### Table of volume per atom and density for crystals of space group P3m1

This table gives the volume per atom and density of 12 crystals of space group P3m1. The values are results of calculations with PET-MAD-S 1.6 in UPET 0.3.1.

```
crystal    volume per atom (Å³)  density (g/cm³)
Cd4HgSe5                 29.039             5.98
Ga2InAs2P                23.760             5.07
Al3CuIr                  15.204             7.36
Y2AlGaN4                 14.592             4.70
HfSi7C8                  11.025             4.44
ReWMoSe9                 30.839             5.28
In3AsP2                  26.599             5.01
ScAl2BP4                 19.601             2.47
Ga3SbN2                  16.004             6.21
TaSi2C3                  11.594             6.52
YSc2Ga3N6                10.842             6.02
Ga2AsN                   16.697             5.68
```

For these crystals, the density and the volume per atom appear to be unrelated. In what follows, density is the mean atomic mass over the volume per atom. The units are u and Å³. The conversion factor to g/cm³ is 1.6605. Among these crystals, the density of Al3CuIr is highest, namely 7.36 g/cm³. That of ScAl2BP4 is lowest, namely 2.47 g/cm³.